The table below lists the formation energy and maximum atomic spin moment of 11 crystals of two elements. All values were calculated with PBEsol in VASP.

```
crystal   structure  formation energy (eV/atom)  max. spin moment of an atom (μB)
ErP2         P6/mmm                      -0.822                               2.4
TiNi         I4/mmm                      -0.376                               0.1
Ti5Co11        P4mm                      -0.249                               1.1
Ti3Co        P4/mmm                      -0.214                               0.3
CrPt5          Cmmm                      -0.168                               2.4
MnFe4          Fmmm                       0.029                               2.2
Fe4Ni          I4/m                       0.041                               2.5
Co3Pd2       I4/mmm                       0.066                               1.9
Mg2Co        P6_222                       0.067                               1.1
InCo2          C2/m                       0.200                               1.6
CoAu3    Cu3Au type                       0.247                               1.6
```

Of the crystals in the table, Fe4Ni has the largest maximum atomic spin moment, 2.5 μB, and TiNi has the smallest, 0.1 μB. Knowing the maximum atomic spin moment of a crystal in this table does not allow a reliable guess at its formation energy. Of the crystals in the table, 3 contain titanium. Their mean maximum atomic spin moment is 0.5 μB, whereas the remaining crystals have a mean of 2.0 μB.